**The distance to the site's neighbours, change in volume per atom and maximum gap near the Fermi level of point defects in crystals that contain gallium**

Here we turn to 9 point defects in crystals that contain gallium, whose distance to the site's neighbours, change in volume per atom and maximum gap near the Fermi level were calculated with r2SCAN. All calculations were made in VASP, and the table below sets out the results.

| crystal | crystal structure | defect | mean distance to neighbours (Å) | change in volume (%) | max. gap near the Fermi level (eV) |
|---|---|---|---|---|---|
| LiGaO2 | Pna2_1 | Zn-doped, cell of 32 atoms | 2.00 | 2.5 | 3.442 |
| AlGa2N3 | Immm | 16.7% C | 2.10 | 2.3 | 0.765 |
| GaAlN2 | R-3m | 25% Ge | 2.14 | 2.5 | 0.943 |
| GaN | zinc blende | Au-doped, cell of 32 atoms | 2.18 | 2.0 | 0.903 |
| AlGa2SbP2 | P3m1 | Ge-doped, cell of 24 atoms | 2.42 | 0.7 | 0.462 |
| Al4GaSb5 | Imm2 | Si-doped, cell of 30 atoms | 2.45 | -1.8 | 1.322 |
| AlGa3Sb2As2 | Pmm2 | 25% Ge | 2.47 | 0.2 | 0.312 |
| AlGa2InSb4 | Pmm2 | 12.5% Ge | 2.56 | -2.8 | 0.431 |
| AlGaIn2Sb4 | P-4m2 | Si-doped, cell of 32 atoms | 2.65 | 0.4 | 0.261 |

The distance to the site's neighbours tends to run against the change in volume per atom. Crystals whose change in volume per atom is larger mostly show a smaller distance to the site's neighbours, though not in every case. Si-doped AlGaIn2Sb4 is an exception: its change in volume per atom is larger than that of Si-doped Al4GaSb5 (0.4 % against -1.8 %), yet its distance to the site's neighbours is larger, 2.65 Å against 2.45 Å. Of all the crystals in the table, Si-doped AlGaIn2Sb4 has the largest distance to the site's neighbours, 2.65 Å, and Zn-doped LiGaO2 the smallest, 2.00 Å. Averaged over the 5 crystals that contain antimony, the distance to the site's neighbours comes to 2.51 Å, compared with 2.10 Å for the rest.